Computed minimum direct gap and electron affinity for films with (11-20) faces that contain sulfur

For 6 films with (11-20) faces that contain sulfur, the minimum direct gap and electron affinity were calculated with r2SCAN+rVV10 in VASP and are given in the table. All crystal structures had previously been relaxed using PBEsol.

```
crystal               crystal structure                   film  minimum direct gap (eV)  electron affinity (eV)
GeSnTeS(11-20)                      R3m                  8.3 Å                     0.90                   4.021
BaHfS3(11-20)                      P3m1                  8.9 Å                     2.16                   2.390
MgZn2S3(11-20)                      R3m                  3.8 Å                     3.75                   2.942
KBiS2(11-20)                       R-3m                  6.1 Å                     0.97                   3.372
K3Ca3C3S2O7F3(11-20)                  –  8 Å, S at the surface                     3.91                   1.891
GaCuSeS(11-20)                     P3m1                  7.7 Å                     0.96                   4.338
```

The minimum direct gap ranges from 0.90 eV for GeSnTeS(11-20) to 3.91 eV for K3Ca3C3S2O7F3(11-20). The minimum direct gap tends to fall as the electron affinity rises across the table. MgZn2S3(11-20) has a larger electron affinity than BaHfS3(11-20), 2.942 eV against 2.390 eV. Its minimum direct gap is nevertheless larger, 3.75 eV against 2.16 eV.